# Bulk modulus, density and Young's modulus across crystals of space group C2/m that contain copper

Calculated bulk modulus, density and Young's modulus for 13 crystals of space group C2/m that contain copper follow. Method: PET-OMat-S, program: UPET. Atomic masses were taken from the formulas. They are not calculation output.

```
crystal,mean atomic mass (u),bulk modulus (GPa),density (g/cm³),Young's modulus (GPa)
TaCu,122.2,180.48,13.19,135.14
NiCu6,62.9,152.53,9.00,149.34
Co2Cu,60.5,176.61,8.99,199.01
NiCu7,62.9,151.69,8.99,148.21
Zn2Cu5,64.1,124.14,8.53,106.54
Al3Cu3Ru4,67.6,179.79,8.49,183.07
Mn2Al6Cu3Re,54.1,133.59,6.62,145.78
AlIn2Cu3O6,45.3,135.51,5.89,143.21
Al3Co2Cu,43.7,132.04,5.70,159.68
Sr2CaMgCu4As4,66.1,62.18,5.34,90.27
MnCuB8,20.5,216.79,4.36,315.42
Na2Cu2MoO6,33.2,65.84,4.35,96.35
V2Cu2O7,31.0,32.35,3.44,44.58
```

The highest bulk modulus in the table belongs to MnCuB8 (216.79 GPa), the lowest to V2Cu2O7 (32.35 GPa). The table shows a tendency for Young's modulus to follow bulk modulus. Crystals with a higher bulk modulus mostly have a higher Young's modulus. TaCu and Al3Co2Cu break the pattern. Bulk modulus: 180.48 GPa for TaCu, 132.04 GPa for Al3Co2Cu. Young's modulus: 135.14 GPa for TaCu, 159.68 GPa for Al3Co2Cu, so the Young's modulus of TaCu is lower.